For 9 crystals of three elements, the table gives the densities of states near the Fermi level as obtained from PBE calculations carried out with FLEUR. The atomic positions and cell shapes had already been relaxed with r2SCAN before the present calculations. The mean atomic mass is simply obtained from the formula, whereas the other values come from the calculations.

| crystal | structure | mean atomic mass (u) | DOS within 0.2 eV of the Fermi level (states/eV per atom) |
|---|---|---|---|
| Ta3NbRu4 | Pmmm | 130 | 0.863 |
| WMoN | I-4m2 | 98 | 0.632 |
| Ti2SiGe | Pmmm | 49 | 0.603 |
| Sr2InPd2 | C2/c | 101 | 0.430 |
| GaIn2Te3 | Immm | 114 | 0.418 |
| BaPd2As2 | P4/mmm | 100 | 0.382 |
| GaIn2Se3 | Immm | 89 | 0.345 |
| InAg6Si | P4/mmm | 99 | 0.286 |
| Ta2AsP | Imm2 | 117 | 0.136 |

The highest density of states near the Fermi level in the table belongs to Ta3NbRu4 (0.863 states/eV per atom), the lowest to Ta2AsP (0.136 states/eV per atom). For these crystals, the mean atomic mass and the density of states near the Fermi level appear to be unrelated.